# Data for hafnium-doped crystals: change in volume per atom and density of states near the Fermi level

The table below lists the change in volume per atom and density of states near the Fermi level of 7 hafnium-doped crystals, as calculated with r2SCAN+D3(BJ) in the unnamed code.

| crystal | crystal structure | defect | change in volume (%) | DOS within 0.4 eV of the Fermi level (states/eV per atom) |
|---|---|---|---|---|
| GeSeS | P-3m1 | Hf-doped, cell of 24 atoms | 2.001 | 0.2 |
| TiSe2 | CdI2 type | Hf-doped, cell of 27 atoms | 1.851 | 0.3 |
| Ta2Si | I4/mcm | Hf-doped, cell of 24 atoms | 0.790 | 0.5 |
| TiNb2PtS8 | P3m1 | Hf-doped, cell of 48 atoms | 0.713 | 0.3 |
| NbAu2 | P6/mmm | Hf-doped, cell of 27 atoms | 0.568 | 0.3 |
| Th3Y | Cu3Au type | Hf-doped, cell of 32 atoms | -1.240 | 1.5 |
| YSc4N5 | I4/mmm | Hf-doped, cell of 50 atoms | -1.352 | 0.1 |

The values of the density of states near the Fermi level and of the change in volume per atom show no evident relation to each other in this table. In this set, the change in volume per atom is largest for Hf-doped GeSeS and smallest for Hf-doped YSc4N5, with values of 2.001 % and -1.352 %.